**Density of states near the Fermi level and Fermi velocity of crystals of space group R-3m from calculation**

We calculated the density of states near the Fermi level and Fermi velocity of 15 crystals of space group R-3m using PBE as implemented in FLEUR, and the results are collected in the following table. The geometries were taken from earlier relaxations performed with PBEsol. The mean atomic mass given in the table follows from the composition alone and does not depend on the calculations.

| crystal | DOS within 0.2 eV of the Fermi level (states/eV per atom) | mean atomic mass (u) | mean Fermi velocity (×10⁵ m/s) |
|---|---|---|---|
| InAu | 0.35 | 155.9 | 12.946 |
| LiIn | 0.45 | 60.9 | 9.129 |
| CoAu | 1.22 | 128.0 | 3.169 |
| FeAgO2 | 0.84 | 48.9 | 1.143 |
| SrSi2 | 0.21 | 47.9 | 4.354 |
| Ga2AsP | 0.46 | 61.3 | 8.191 |
| TiCo | 1.01 | 53.4 | 3.785 |
| InSn | 0.47 | 116.8 | 13.277 |
| SrZrBi2 | 0.26 | 149.2 | 5.692 |
| Ga2SbBr | 0.47 | 85.3 | 6.056 |
| ZrWN2 | 0.44 | 75.8 | 6.300 |
| BaGaAg2 | 0.55 | 105.7 | 5.588 |
| FeNi2Pt | 1.03 | 92.1 | 3.313 |
| Ni2PdPt | 1.45 | 104.7 | 3.023 |
| NiW | 1.09 | 121.3 | 4.272 |

A lower density of states near the Fermi level is mostly found in crystals whose Fermi velocity is higher. For InSn and SrSi2 the tendency does not hold. With 13.277 ×10⁵ m/s, the Fermi velocity of InSn is higher than the 4.354 ×10⁵ m/s of SrSi2, yet its density of states near the Fermi level, 0.47 states/eV per atom, is higher than 0.21 states/eV per atom. The 3 crystals that contain nickel have a mean density of states near the Fermi level of 1.19 states/eV per atom, while the remaining ones average 0.56 states/eV per atom. The density of states near the Fermi level is highest for Ni2PdPt (1.45 states/eV per atom) and lowest for SrSi2 (0.21 states/eV per atom).